**Crystals that contain germanium: Poisson's ratio, elastic constant C11 and elastic constant C12**

This table holds calculated values of the Poisson's ratio, elastic constant C11 and elastic constant C12 for 10 crystals that contain germanium. The calculations were done in the unnamed code at the PBEsol level.

```
crystal	Poisson's ratio	C11 (GPa)	C12 (GPa)
Si4GeC5 (P3m1)	0.1759	482	105
Si2Ge3C (P3m1)	0.2419	162	54
SiGe2Sn3 (P3m1)	0.2493	105	34
Ti6SiGe2 (P-62m)	0.2598	264	91
SiGe2Pb3 (P3m1)	0.2869	76	30
MgCdGe (half-Heusler)	0.3194	84	39
CoGe2 (fluorite)	0.3660	192	114
Pd6SiGe2 (P-62m)	0.3671	260	163
Ti3MoGe2 (P-3m1)	0.3783	234	176
Pt6SiGe2 (P-62m)	0.4014	275	214
```

Among these crystals, Pt6SiGe2 has the highest Poisson's ratio, at 0.4014, and Si4GeC5 the lowest Poisson's ratio, at 0.1759. Crystals with a higher Poisson's ratio mostly have a higher elastic constant C12 as well, although this is a tendency rather than a strict rule. Not every pair follows this. Although SiGe2Pb3 has a higher Poisson's ratio than Si4GeC5 (0.2869 against 0.1759), its elastic constant C12 is lower (30 GPa against 105 GPa). Likewise, MgCdGe and Ti6SiGe2 do not follow the tendency. With 0.3194, the Poisson's ratio of MgCdGe is higher than the 0.2598 of Ti6SiGe2, but its elastic constant C12 of 39 GPa is lower than the 91 GPa found for Ti6SiGe2. For the 7 crystals that contain silicon, the mean Poisson's ratio comes to 0.2832. The remaining crystals average 0.3546.